### Crystals that contain antimony: band gaps

This table brings together 11 crystals that contain antimony and reports their band gaps, which we compute with LDA in Quantum ESPRESSO. The crystal structures rest on a relaxation with PBEsol, carried out before the present calculations. The formula alone determines the mean atomic mass, so this column is not a calculated result.

| crystal | mean atomic mass (u) | band gap (eV) |
|---|---|---|
| Au12Sn3Sb (Pmm2) | 177.6 | 0.00 |
| Ga2SbN (P-4m2) | 68.8 | 0.00 |
| In4Sb3As (P-43m) | 112.4 | 0.00 |
| InNi2Sb (Heusler) | 88.5 | 0.00 |
| Ga4InSb3As2 (R3m) | 90.9 | 0.00 |
| Ag3SbS3 (R3c) | 77.4 | 0.38 |
| Al3SbP2 (Imm2) | 44.1 | 0.63 |
| Tl3SbS3 (R3m) | 118.7 | 1.12 |
| TaSbO5 (I4mm) | 54.7 | 1.96 |
| Na3SbS3 (R3c) | 41.0 | 2.34 |
| ScSbO3 (R3m) | 42.9 | 3.26 |

- The 3 crystals that contain indium have a mean band gap of 0.00 eV, the others one of 1.21 eV.
- The table shows a tendency for the mean atomic mass to decrease as the band gap increases.
- Compare Tl3SbS3 with Ga2SbN: the band gap of Tl3SbS3, 1.12 eV, exceeds that of Ga2SbN, 0.00 eV, yet the mean atomic mass of Tl3SbS3, 118.7 u, is higher than the 68.8 u of Ga2SbN.